# Crystals with the half-Heusler structure that contain antimony: bulk modulus and density of states near the Fermi level

PBE calculations in CP2K gave the bulk modulus and density of states near the Fermi level listed here for 6 crystals with the half-Heusler structure that contain antimony.

```
crystal  bulk modulus (GPa)  DOS within 0.2 eV of the Fermi level (states/eV per atom)
MnPtSb               103.58                                                       0.35
TiNiSb               124.61                                                       1.12
MgCuSb                62.15                                                       0.18
CdCuSb                66.76                                                       0.32
MnIrSb               126.09                                                       0.56
CuPtSb               113.14                                                       0.53
```

A higher bulk modulus tends to go with a higher density of states near the Fermi level. MnIrSb goes against this: its bulk modulus is higher than that of TiNiSb (126.09 GPa against 124.61 GPa), yet its density of states near the Fermi level is lower (0.56 states/eV per atom against 1.12 states/eV per atom). The density of states near the Fermi level averages 0.34 states/eV per atom among the 3 crystals that contain copper and 0.68 states/eV per atom among the rest.